This entry collects 8 point defects in crystals that contain cadmium. For each one I list the maximum shift of a host atom and outward shift of the neighbours, calculated in MACE 0.3.16 at the MACE-MPA-0 level.

```
crystal	crystal structure	defect	max. shift of a host atom (Å)	mean outward shift of neighbours (Å)
CdO	rock salt	Cd vacancy, cell of 31 atoms	0.16	0.2
Zn3CdS4	P3m1	Cd vacancy, cell of 31 atoms	0.27	-0.2
CdAu3	Cu3Au type	Cd vacancy, cell of 31 atoms	0.06	-0.1
ZnCdSeS	P3m1	Zn vacancy, −1.5% biaxial strain in the (0001) plane, cell of 35 atoms	0.16	-0.1
CdSb2O6	P-31m	O vacancy, cell of 26 atoms	0.15	0.0
CdS	P6_3mc	S vacancy (site 1 of 2), cell of 31 atoms	0.71	-0.4
ZnCd4Te3S2	R3m	S-on-Te antisite (next to 3 Cd and 1 Zn), cell of 30 atoms	0.26	-0.2
ZrCdN2	R-3m	Cd vacancy, cell of 27 atoms	0.10	0.1
```

Of all rows, the Cd vacancy in CdO shows the largest outward shift of the neighbours, at 0.2 Å. The smallest outward shift of the neighbours belongs to the S vacancy in CdS, at -0.4 Å. As a rough rule, a larger maximum shift of a host atom comes with a smaller outward shift of the neighbours in these crystals.

I note the Cd vacancy in CdO as an exception. Against the Cd vacancy in CdAu3, it has the larger maximum shift of a host atom (0.16 Å against 0.06 Å), while its outward shift of the neighbours is larger (0.2 Å against -0.1 Å). Mean outward shift of the neighbours: -0.2 Å over the 4 crystals that contain sulfur, 0.1 Å over all others.